### Band gaps of crystals that contain silicon

Calculations with LDA, run in SIESTA 5.4.2, supplied the band gaps of the 17 crystals that contain silicon collected in the table below. These calculations started from structures already relaxed with PBE. The mean atomic mass shown alongside follows from the formula alone and is not a calculated result.

| crystal | structure | mean atomic mass (u) | band gap (eV) |
|---|---|---|---|
| FeSiO3 | C2/c | 26.39 | 0.000 |
| Si3N4 | Fd-3m | 20.04 | 3.154 |
| SiGe15 | P3m1 | 69.85 | 0.000 |
| Si3Ge | Imm2 | 39.22 | 0.227 |
| Ti2Si2SN4O | Cm | 25.60 | 1.857 |
| SiC | R3m | 20.05 | 1.903 |
| Si2SnC | Pmn2_1 | 46.72 | 0.296 |
| ZrSi2N4 | P2_1/m | 29.06 | 1.827 |
| SiGeSnAs4 | P2 | 74.16 | 0.000 |
| CdSiO3 | C2/m | 37.70 | 1.990 |
| SnSiO4 | Cmmm | 35.13 | 1.611 |
| Ni3PdSi4 | Pm | 49.35 | 0.000 |
| Zr2Si3Ge3C2 | R3m | 50.86 | 0.000 |
| Nb5Si3 | P6_3/mcm | 68.60 | 0.000 |
| SiPb | I-4m2 | 117.64 | 0.000 |
| HfSiO4 | I4_1md | 45.10 | 2.989 |
| Sr2Si | Pnma | 67.78 | 0.275 |

Broadly speaking, a higher mean atomic mass goes hand in hand with a smaller band gap in this table. The comparison between Si2SnC and FeSiO3 breaks the pattern. The mean atomic mass is 46.72 u for Si2SnC and 26.39 u for FeSiO3, but the band gap of Si2SnC, 0.296 eV, is larger than the 0.000 eV found for FeSiO3. Likewise, the mean atomic mass of HfSiO4 is higher than that of ZrSi2N4, 45.10 u against 29.06 u, and still its band gap is larger, with 2.989 eV for HfSiO4 compared with 1.827 eV for ZrSi2N4. Taken as a group, the 3 crystals that contain nitrogen reach an average band gap of 2.279 eV, whereas the rest average 0.664 eV.